**Minimum direct gap and formation energy of crystals that contain strontium**

The table lists the minimum direct gap and formation energy of 11 crystals that contain strontium, calculated with r2SCAN+rVV10 in the unnamed plane-wave code.

```
crystal        structure  minimum direct gap (eV)  formation energy (eV/atom)
Sr3Zr2O7          I4/mmm                    3.970                     −3.5157
Sr3MgNb2O9         P-3m1                    3.510                     −3.2712
Ba2SrTi3O9         P-3m1                    2.374                     −3.5039
Sr4TaNbAl2O12     I4/mmm                    1.099                     −3.3435
SrNb6O16            Amm2                    2.876                     −3.0068
SrCaTi2O6           Pmm2                    2.674                     −3.4983
SrW2O6              C2/m                    1.650                     −2.5893
SrCaZrSnO6         F-43m                    4.747                     −3.0209
SrZr2PbO6           Pmm2                    3.899                     −3.1861
Sr3Nb2ZnO9         P-3m1                    3.548                     −3.0627
SrSn2PbO6          I-42m                    2.770                     −2.1077
```

At the upper end of the range of minimum direct gap lies SrCaZrSnO6 with 4.747 eV. At the lower end lies Sr4TaNbAl2O12 with 1.099 eV. From these values, no systematic dependence of the minimum direct gap on the formation energy can be identified. Although the formation energy is almost equal for Sr3Zr2O7 and Ba2SrTi3O9, at −3.5157 eV/atom and −3.5039 eV/atom, the minimum direct gap differs markedly: 3.970 eV for Sr3Zr2O7 against 2.374 eV for Ba2SrTi3O9.